A table of density of states near the Fermi level and work function for films with (001) faces

Below are 15 films with (001) faces with their density of states near the Fermi level and work function, each calculated with PBE using SIESTA. We took the structures as relaxed with PBEsol and did not relax them again.

```
crystal        crystal structure    film  DOS within 0.2 eV of the Fermi level (states/eV per atom)  work function (eV)
YSb(001)               rock salt  15.3 Å                                                       0.13                 3.9
Hf2TiC3(001)                Immm  19.1 Å                                                       0.25                 2.9
Ag2Au3(001)                 Immm  21.5 Å                                                       0.26                 4.0
Al3Rh2Ir(001)               C2/m  19.0 Å                                                       0.26                 4.7
NiB(001)                    Cmcm  10.4 Å                                                       0.29                 5.1
Ni2SiGe(001)                P2_1   9.2 Å                                                       0.31                 4.4
WSi2(001)                 I4/mmm  15.7 Å                                                       0.35                 4.4
Hf2NbN3(001)                Immm  14.2 Å                                                       0.44                 3.1
IrSi(001)                   Pnma  12.5 Å                                                       0.46                 4.7
PtSi(001)                   Pnma   5.9 Å                                                       0.52                 4.7
MnCoSi(001)                 Pnma  13.6 Å                                                       0.76                 3.9
TiPt(001)                   Pmma   4.8 Å                                                       0.87                 3.8
Al4Co3(001)                 C2/m  13.5 Å                                                       0.99                 4.0
Co3Cu2(001)                 C2/m   3.9 Å                                                       1.14                 4.1
TiSi(001)                   Pnma   5.0 Å                                                       1.21                 4.1
```

Knowing the density of states near the Fermi level of a crystal here tells you little about its work function. In this table, NiB(001) has the largest work function, at 5.1 eV, and Hf2TiC3(001) the smallest, at 2.9 eV.